For 8 films that contain oxygen, the density of states near the Fermi level and net spin moment per atom were calculated with PBEsol+U, using VASP 6.6.1, and are collected in the following table. The crystal structures had been relaxed with PBEsol before these calculations were made.

```
crystal,crystal structure,film,DOS within 0.2 eV of the Fermi level (states/eV per atom),net moment per atom (μB)
V2O3(0001),R-3c,9.5 Å,0.38,0.80
V2SeO3(100),–,"9 Å, Se at the surface",0.20,0.42
NbVO4(010),Pmma,7.8 Å,0.33,0.33
VO2(100),–,"9 Å, O at the surface",0.25,0.33
Sr2CrO4(001),I4/mmm,18.8 Å,0.44,0.29
TiRuO4(100),Cmmm,9.7 Å,0.52,0.10
Ti3Nb3S2O10(100),–,"10 Å, S at the surface",0.34,0.08
Ti3Nb3Se2O10(100),–,"10 Å, Se at the surface",0.32,0.08
```

When the crystals are compared by density of states near the Fermi level and by net spin moment per atom, no clear connection between the two is found.